For 8 films with (10-10) faces, the band gap and ionisation energy listed here were calculated with LDA, using VASP 6.6.1. The structures used here had been relaxed beforehand with r2SCAN.

| crystal | crystal structure | film | band gap (eV) | ionisation energy (eV) |
|---|---|---|---|---|
| ZrHfC2(10-10) | R-3m | 3.8 Å | 0.3 | 3.87 |
| SiGe(10-10) | wurtzite | 16.9 Å, H-capped | 0.5 | 4.36 |
| Ga6SbAs5(10-10) | P31m | 18.2 Å | 0.6 | 4.94 |
| GeSn(10-10) | wurtzite | 3.7 Å, H-capped | 1.3 | 4.97 |
| ZnPbSeS(10-10) | P6_3mc | 10.2 Å | 1.1 | 5.47 |
| CsCdBr3(10-10) | P6_3/mmc | 6.6 Å | 3.0 | 5.93 |
| CdS(10-10) | wurtzite | 7.1 Å | 1.5 | 6.18 |
| LiAgCl2(10-10) | R-3m | 7.5 Å | 2.1 | 6.57 |

Where the ionisation energy is higher, the band gap is usually larger too. For ZnPbSeS(10-10), the ionisation energy of 5.47 eV exceeds the 4.97 eV of GeSn(10-10), yet its band gap is smaller, 1.1 eV against 1.3 eV, contrary to the trend. Of the crystals listed, CsCdBr3(10-10) has the largest band gap, 3.0 eV, and ZrHfC2(10-10) the smallest, 0.3 eV.